Comparing titanium vacancies by outward shift of the neighbours and maximum shift of a host atom

The table below lists the outward shift of the neighbours and maximum shift of a host atom of 19 titanium vacancies, all calculated with PBEsol in GPAW 26.7.0.

```
crystal     crystal structure                                                               defect  mean outward shift of neighbours (Å)  max. shift of a host atom (Å)
ZrTiO4                 Pmc2_1                                         Ti vacancy, cell of 23 atoms                                  0.32                          1.130
TiSeS                       –                                  Ti vacancy, sheet, cell of 35 atoms                                  0.09                          0.268
Hf2TiC3                 P-3m1                                         Ti vacancy, cell of 23 atoms                                  0.08                          0.083
TiTaNbC3                 I4mm                                         Ti vacancy, cell of 29 atoms                                  0.06                          0.076
Ti2C                    Fd-3m                                         Ti vacancy, cell of 23 atoms                                  0.06                          0.060
TiC                 rock salt                                         Ti vacancy, cell of 31 atoms                                  0.05                          0.050
TiS2                    Fd-3m                                         Ti vacancy, cell of 23 atoms                                  0.04                          0.428
TiSiC2                    R3m                                         Ti vacancy, cell of 27 atoms                                  0.03                          0.205
TiSe2                       –                                  Ti vacancy, sheet, cell of 35 atoms                                  0.01                          0.075
TiAl3                  I4/mmm                                         Ti vacancy, cell of 35 atoms                                 -0.02                          0.152
Ti2Ga2PtRh              P-6m2                                         Ti vacancy, cell of 35 atoms                                 -0.03                          0.177
TiAl4Mo                  Amm2  Ti vacancy, −1% biaxial strain in the (010) plane, cell of 35 atoms                                 -0.03                          0.196
Ti5Te4                   I4/m                          Ti vacancy (12-fold site), cell of 26 atoms                                 -0.03                          0.103
Ti3NbCo8                P-4m2          Ti vacancy (next to 12 Co, 2 Nb and 2 Ti), cell of 23 atoms                                 -0.03                          0.263
HfTiSi2                Pmc2_1                                         Ti vacancy, cell of 31 atoms                                 -0.05                          0.086
TiSiGe                   F222                 Ti vacancy (next to 6 Ge and 4 Si), cell of 35 atoms                                 -0.05                          0.119
TiCoNiSi6                P3m1                                         Ti vacancy, cell of 35 atoms                                 -0.06                          0.085
Ti2Ga                P6_3/mmc                          Ti vacancy (11-fold site), cell of 35 atoms                                 -0.06                          0.162
TiZn                CsCl type                                         Ti vacancy, cell of 31 atoms                                 -0.17                          0.172
```

The largest maximum shift of a host atom in the table belongs to the Ti vacancy in ZrTiO4 (1.130 Å), the smallest maximum shift of a host atom to the Ti vacancy in TiC (0.050 Å). We see no clear connection between the outward shift of the neighbours and the maximum shift of a host atom here.